This table holds calculated values of volume per atom, degree of spin polarisation near the Fermi level, formation energy and density for 18 crystals that contain scandium. The calculations used PBE and were run in VASP 6.6.1.

| crystal | structure | volume per atom (Å³) | degree of spin polarisation (%) | formation energy (eV/atom) | density (g/cm³) |
|---|---|---|---|---|---|
| Y4MgScFe2 | R-3m | 23.7 | 44 | 0.19 | 4.707 |
| RbScFeN2 | P-4m2 | 19.4 | 49 | −0.48 | 3.665 |
| Sc3Mn3Sn2 | P-6m2 | 19.2 | 37 | −0.10 | 5.816 |
| ScVW | Imma | 17.7 | 12 | 0.11 | 8.742 |
| Sc2Al3Fe | R-3m | 17.0 | 20 | −0.45 | 3.688 |
| ScFeAu2O4 | P-3m1 | 13.5 | 12 | −1.47 | 8.592 |
| ScMnBi2O6 | R3 | 13.4 | 100 | −1.86 | 7.625 |
| ScFe5Sn2C2 | I4/mmm | 13.0 | 15 | 0.00 | 7.497 |
| ScCo4Si | P-6m2 | 13.0 | 60 | −0.34 | 6.588 |
| KScFe2O4 | P4/mmm | 12.9 | 57 | −1.83 | 4.192 |
| La2ScFeO6 | R-3 | 12.6 | 100 | −2.91 | 6.277 |
| LaScRu2O6 | R3 | 12.2 | 81 | −2.09 | 6.542 |
| YScV2O6 | P-3m1 | 12.0 | 50 | −2.86 | 4.591 |
| Sc2MnFeO6 | R3 | 10.9 | 100 | −2.48 | 4.512 |
| ScFe2RuO6 | R3 | 10.8 | 78 | −1.68 | 5.433 |
| Sc2FeNiO6 | R3 | 10.7 | 94 | −2.23 | 4.643 |
| ScNi2RuO6 | R3 | 10.5 | 4 | −1.47 | 5.665 |
| Li2ScVO4 | P2/m | 9.7 | 100 | −2.59 | 3.727 |

The table shows a tendency for the formation energy to drop as the degree of spin polarisation near the Fermi level rises. Y4MgScFe2 and ScNi2RuO6 go against this tendency. Y4MgScFe2 has the higher degree of spin polarisation near the Fermi level (44 % against 4 %), yet its formation energy, 0.19 eV/atom, is higher than that of ScNi2RuO6, −1.47 eV/atom. Another exception appears for ScMnBi2O6 and YScV2O6. The degree of spin polarisation near the Fermi level of ScMnBi2O6 is higher (100 % against 50 %), while its formation energy of −1.86 eV/atom is higher than the −2.86 eV/atom of YScV2O6. Among the 11 crystals that contain oxygen, the degree of spin polarisation near the Fermi level averages 71 %. Outside this group the average is 34 %.